### Crystals that contain lead: density and volume per atom

I computed density and volume per atom for 16 crystals that contain lead with LDA, using the unnamed code. The results are in the table. Unlike the other columns, the mean atomic mass needs no calculation. The formula gives it.

| crystal | density (g/cm³) | volume per atom (Å³) | mean atomic mass (u) |
|---|---|---|---|
| Cs2Pb2Br3Cl3 (Pmmm) | 4.7 | 36.088 | 102.6 |
| CaZr2PbO6 (Pmm2) | 6.3 | 13.797 | 52.6 |
| PbSnS2 (Pmm2) | 6.7 | 24.176 | 97.5 |
| Si2Ge2SnPb3 (Fmm2) | 6.8 | 28.680 | 117.7 |
| SrZr2PbO6 (Pmm2) | 6.8 | 13.928 | 57.3 |
| Sn2Pb2SeS3 (Fmm2) | 6.9 | 24.826 | 103.4 |
| Ge2Pb2Te3SeS2 (Cm) | 6.9 | 26.002 | 108.6 |
| SnPbSeS (C2) | 7.1 | 25.561 | 109.2 |
| CdPbS2 (P4/mmm) | 7.2 | 22.027 | 95.9 |
| BaZr2PbO6 (Pmm2) | 7.3 | 14.193 | 62.3 |
| CdPbSe2 (P4/mmm) | 8.1 | 24.593 | 119.4 |
| Pb3TeS2 (I4/mmm) | 8.1 | 27.666 | 135.6 |
| PbTiO3 (cubic perovskite) | 8.6 | 11.719 | 60.6 |
| Pb3TeSe2 (C2/m) | 8.6 | 29.147 | 151.2 |
| SnPbO3 (P4mm) | 9.3 | 13.329 | 74.8 |
| SnPbO3 (cubic perovskite) | 9.5 | 13.133 | 74.8 |

Where the volume per atom is larger, the mean atomic mass is mostly higher as well. One exception: Cs2Pb2Br3Cl3 has a larger volume per atom than CdPbSe2, 36.088 Å³ against 24.593 Å³, but its mean atomic mass is lower, 102.6 u against 119.4 u.

A further case is SrZr2PbO6 and SnPbO3 (cubic perovskite). SrZr2PbO6 has a larger volume per atom than SnPbO3 (cubic perovskite) (13.928 Å³ vs. 13.133 Å³), while its mean atomic mass is lower (57.3 u vs. 74.8 u). The volume per atom ranges from 11.719 Å³ for PbTiO3 to 36.088 Å³ for Cs2Pb2Br3Cl3.